**Calculated formation energy, net spin moment per atom and volume per atom for crystals that contain europium**

For 9 crystals that contain europium, we calculated the formation energy, net spin moment per atom and volume per atom with PBE+U, using VASP. The results are collected in the following table. Keep in mind that the mean atomic mass comes from the chemical formula, not from the calculations. Keep in mind that calculations like these don't show whether all of these crystals can actually be made. Some of them exist only on paper.

| crystal | structure | mean atomic mass (u) | formation energy (eV/atom) | net moment per atom (μB) | volume per atom (Å³) |
|---|---|---|---|---|---|
| Li2EuTa2O7 | I4/mmm | 53.3 | -3.210 | 0.583 | 12.19 |
| Eu3Nb2CdO9 | P-3m1 | 59.9 | -2.956 | 1.400 | 14.66 |
| EuReNO2 | I4/mcm | 76.8 | -1.867 | 1.381 | 12.55 |
| Eu2Rh5B4 | Fmmm | 78.3 | -0.583 | 1.251 | 14.32 |
| EuOs4P12 | Im-3 | 75.6 | -0.558 | 0.401 | 15.83 |
| EuNi2Sn3Pb | Pnma | 119.0 | -0.270 | 1.009 | 22.12 |
| EuB2C | Pbam | 46.4 | -0.208 | 1.752 | 12.06 |
| EuAl2Co3 | P6/mmm | 63.8 | -0.204 | 0.847 | 15.58 |
| Eu3Ga2Fe6 | Im-3m | 84.6 | 0.086 | 0.791 | 17.44 |

The volume per atom is largest for EuNi2Sn3Pb (22.12 Å³) and smallest for EuB2C (12.06 Å³). Crystals with a higher mean atomic mass mostly have a larger volume per atom as well. EuReNO2 and Eu3Nb2CdO9 go against this tendency. With a mean atomic mass of 76.8 u, EuReNO2 is above Eu3Nb2CdO9 (59.9 u), while the volume per atom of EuReNO2, 12.55 Å³, is smaller than that of Eu3Nb2CdO9, 14.66 Å³. Likewise, Eu2Rh5B4 does not follow the tendency when set beside EuOs4P12. Its mean atomic mass (78.3 u) is higher than that of EuOs4P12 (75.6 u), while its volume per atom (14.32 Å³) is smaller than that of EuOs4P12 (15.83 Å³). Averaged over the 3 crystals that contain oxygen, the volume per atom is 13.13 Å³. For the remaining crystals the mean is 16.23 Å³.